This entry lists 12 films that contain palladium together with their density of states near the Fermi level and work function, which I obtained from PBEsol calculations in VASP.

| crystal | crystal structure | film | DOS within 0.2 eV of the Fermi level (states/eV per atom) | work function (eV) |
|---|---|---|---|---|
| TiPdSi2(100) | Pmn2_1 | 7.8 Å | 0.5 | 4.483 |
| Rb2AgPdF6(100) | I4/mmm | 6.1 Å | 0.4 | 5.453 |
| PdBi(10-10) | NiAs type | 7.4 Å | 0.8 | 4.360 |
| LuPd3(111) | Cu3Au type | 6.9 Å | 0.6 | 4.428 |
| Ni4PdPt2(11-20) | R3m | 4.0 Å | 1.8 | 4.937 |
| Ba2NiPdAs2(11-20) | – | 9 Å, Ni at the surface | 1.0 | 3.176 |
| PdPtSi2(100) | Pmn2_1 | 8.8 Å | 0.4 | 4.931 |
| PdSn4(110) | Ccce | 5.6 Å | 0.4 | 4.420 |
| ThPd2Si2(100) | – | 10 Å, Pd at the surface | 0.7 | 4.185 |
| PdPtRh2(110) | – | 8 Å, Pt at the surface | 1.9 | 5.527 |
| PdTe2(10-10) | CdI2 type | 10.5 Å | 0.3 | 4.851 |
| LiPd(110) | CsCl type | 4.2 Å | 0.5 | 3.906 |

In this set the work function is smallest for Ba2NiPdAs2(11-20) (3.176 eV) and largest for PdPtRh2(110) (5.527 eV). The work function and the density of states near the Fermi level appear unrelated here. For the 3 entries that contain platinum, the mean work function comes to 5.132 eV, compared with 4.362 eV for all others. A similar work function does not mean a similar density of states near the Fermi level here: Ni4PdPt2(11-20) has 4.937 eV and 1.8 states/eV per atom, PdPtSi2(100) has 4.931 eV and 0.4 states/eV per atom.